**A table of ionisation energy, minimum direct gap and electron affinity for films with (010) faces**

For 12 films with (010) faces, the ionisation energy, minimum direct gap and electron affinity were calculated with HSE06@PBE. The calculations were done in GPAW 26.7.0. The table shows the results. These calculations start from structures that had already been relaxed with PBEsol.

| crystal | crystal structure | film | ionisation energy (eV) | minimum direct gap (eV) | electron affinity (eV) |
|---|---|---|---|---|---|
| Al2GaP3(010) | Imm2 | 17.4 Å | 6.0 | 2.4 | 4.17 |
| MgCd3S4(010) | P2_1/m | 7.6 Å | 5.8 | 1.5 | 4.36 |
| SrSO3(010) | P2_1/m | 7.9 Å | 6.7 | 5.6 | 1.40 |
| GaInN2(010) | Pmc2_1 | 5.8 Å | 6.0 | 1.8 | 4.17 |
| HfO2(010) | P2_12_12 | 7.7 Å | 5.0 | 3.5 | 1.54 |
| Al2In3As2P3(010) | Cm | 4.1 Å | 5.9 | 2.6 | 3.37 |
| GaInAsP(010) | Pm | 6.1 Å | 5.5 | 1.1 | 4.44 |
| Ge4Sn2Te3Se3(010) | Cm | 6.3 Å | 4.9 | 1.2 | 4.01 |
| Al2In2BAs5(010) | Cm | 6.0 Å | 5.4 | 1.0 | 4.61 |
| Si2Ge3Sn(010) | Imm2 | 18.2 Å, H-capped | 4.4 | 1.0 | 3.39 |
| SrSiN2(010) | P2_1/c | 7.3 Å | 4.4 | 3.1 | 1.40 |
| LiYO2(010) | P2_1/c | 6.1 Å | 5.8 | 4.3 | 1.49 |

A mean minimum direct gap of 4.5 eV is found for the 3 crystals that contain oxygen. The remaining crystals give a mean of 1.7 eV. In most cases, a larger minimum direct gap goes with a smaller electron affinity. One exception can be seen when MgCd3S4(010) is compared with Si2Ge3Sn(010). MgCd3S4(010) has the larger minimum direct gap, 1.5 eV against 1.0 eV. But its electron affinity is larger, 4.36 eV against 3.39 eV.